Using SIESTA with PBEsol, we calculated the work function and density of states near the Fermi level of 7 films with (100) faces that contain tungsten, and the results are collected in the table. Structures used here were relaxed beforehand with PBE.

| crystal | crystal structure | film | work function (eV) | DOS within 0.2 eV of the Fermi level (states/eV per atom) |
|---|---|---|---|---|
| Ti2Ta3W5(100) | – | 8 Å, Ti at the surface | 3.05 | 1.274 |
| TaW(100) | Cmmm | 4.9 Å | 3.10 | 1.332 |
| NbW2(100) | Fmmm | 4.8 Å | 3.51 | 1.387 |
| Ta2WMo2(100) | C2/m | 19.6 Å | 3.67 | 0.657 |
| WMoN2(100) | Imm2 | 4.3 Å | 4.03 | 0.680 |
| TaWN2(100) | Imm2 | 5.8 Å | 4.20 | 0.609 |
| WMoSi4(100) | Cmmm | 6.8 Å | 4.24 | 0.649 |

Values of work function range from 3.05 eV for Ti2Ta3W5(100) up to 4.24 eV for WMoSi4(100). Sorting by density of states near the Fermi level shows a tendency: the higher the density of states near the Fermi level, the smaller the work function, with some departures.

NbW2(100) and Ti2Ta3W5(100) run against this tendency: NbW2(100) has the higher density of states near the Fermi level of the two (1.387 states/eV per atom against 1.274 states/eV per atom), yet its work function is larger (3.51 eV against 3.05 eV). The 3 crystals that contain molybdenum have a mean work function of 3.98 eV, the others one of 3.46 eV.